Outward shift of the neighbours, maximum shift of a host atom and defect formation energy of aluminium vacancies in crystals that contain arsenic

Calculations with PET-MAD-S 1.6, run in UPET, supplied the outward shift of the neighbours, maximum shift of a host atom and defect formation energy of the 10 aluminium vacancies in crystals that contain arsenic collected in the table below.

```json
[
  {"crystal": "Al2GaAs2P", "crystal structure": "P3m1", "defect": "Al vacancy (next to 1 As and 3 P), cell of 23 atoms", "mean outward shift of neighbours (Å)": 0.0, "max. shift of a host atom (Å)": 0.24, "defect formation energy (eV)": 4.86},
  {"crystal": "BaSrAl2As2", "crystal structure": "Pm", "defect": "Al vacancy (site 1 of 2), cell of 23 atoms", "mean outward shift of neighbours (Å)": 0.0, "max. shift of a host atom (Å)": 0.40, "defect formation energy (eV)": -0.18},
  {"crystal": "AlGaSbAs", "crystal structure": "R3m", "defect": "Al vacancy, cell of 27 atoms", "mean outward shift of neighbours (Å)": -0.1, "max. shift of a host atom (Å)": 0.32, "defect formation energy (eV)": 3.37},
  {"crystal": "AlB2As2P", "crystal structure": "P3m1", "defect": "Al vacancy (site 2 of 2), cell of 47 atoms", "mean outward shift of neighbours (Å)": -0.3, "max. shift of a host atom (Å)": 0.33, "defect formation energy (eV)": 1.26},
  {"crystal": "Al2GaAs3", "crystal structure": "P3m1", "defect": "Al vacancy (site 2 of 2), cell of 23 atoms", "mean outward shift of neighbours (Å)": 0.0, "max. shift of a host atom (Å)": 0.23, "defect formation energy (eV)": 4.21},
  {"crystal": "Ga3AlAs4", "crystal structure": "Pm", "defect": "Al vacancy (site 2 of 2), cell of 31 atoms", "mean outward shift of neighbours (Å)": -0.1, "max. shift of a host atom (Å)": 0.20, "defect formation energy (eV)": 3.93},
  {"crystal": "Al3SbAs2", "crystal structure": "P3m1", "defect": "Al vacancy (next to 3 As and 1 Sb), cell of 53 atoms", "mean outward shift of neighbours (Å)": -0.2, "max. shift of a host atom (Å)": 0.34, "defect formation energy (eV)": 3.59},
  {"crystal": "AlInSbAs", "crystal structure": "R3m", "defect": "Al vacancy, cell of 27 atoms", "mean outward shift of neighbours (Å)": -0.1, "max. shift of a host atom (Å)": 0.53, "defect formation energy (eV)": 0.95},
  {"crystal": "Al3In3Sb2AsP3", "crystal structure": "Pmm2", "defect": "Al vacancy (next to 3 P and 1 Sb), cell of 47 atoms", "mean outward shift of neighbours (Å)": -0.5, "max. shift of a host atom (Å)": 2.24, "defect formation energy (eV)": 2.12},
  {"crystal": "GaAl3As4", "crystal structure": "P2/m", "defect": "Al vacancy (site 1 of 3), cell of 31 atoms", "mean outward shift of neighbours (Å)": 0.0, "max. shift of a host atom (Å)": 0.58, "defect formation energy (eV)": 1.28}
]
```

The defect formation energy and the maximum shift of a host atom tend to pull in opposite directions: where the defect formation energy is higher, the maximum shift of a host atom is usually smaller. The comparison between the Al vacancy in Al3In3Sb2AsP3 and the Al vacancy in BaSrAl2As2 breaks the pattern. The defect formation energy is 2.12 eV for the Al vacancy in Al3In3Sb2AsP3 and -0.18 eV for the Al vacancy in BaSrAl2As2, but the maximum shift of a host atom of the Al vacancy in Al3In3Sb2AsP3, 2.24 Å, is larger than the 0.40 Å found for the Al vacancy in BaSrAl2As2. Another counterexample comes from the Al vacancy in Al2GaAs2P and the Al vacancy in Ga3AlAs4. Although the Al vacancy in Al2GaAs2P has a higher defect formation energy (4.86 eV versus 3.93 eV), its maximum shift of a host atom is larger than that of the Al vacancy in Ga3AlAs4, at 0.24 Å against 0.20 Å. The defect energies assume neutral defects and atoms that are exchanged with the pure elements.